The table lists the maximum zone-centre phonon frequency without LO shift, longitudinal speed of sound and formation energy of 7 crystals of three elements, calculated at the PET-OMAD-S level with UPET.

```
crystal	max. phonon at Γ, no LO shift (cm⁻¹)	longitudinal speed of sound (km/s)	formation energy (eV/atom)
HgCdTe2 (P3m1)	143	2.8	-0.2534
Zn4InAs3 (P4/mmm)	214	3.3	-0.0504
AlAgTe2 (I-42d)	310	3.6	-0.2809
Mg3ZnSe4 (P3m1)	315	4.3	-1.0679
Ti4Si3Ge (P2/m)	375	6.1	-0.5971
AlRu2Mo (Heusler)	310	6.2	-0.3094
Mo2Si3Ge (Amm2)	388	7.5	-0.4935
```

A higher maximum zone-centre phonon frequency without LO shift is, for the most part, accompanied by a lower formation energy. This tendency is not without exceptions. Although Mo2Si3Ge has the higher maximum zone-centre phonon frequency without LO shift (388 cm⁻¹ against 315 cm⁻¹ for Mg3ZnSe4), its formation energy of -0.4935 eV/atom is higher than that of Mg3ZnSe4, -1.0679 eV/atom.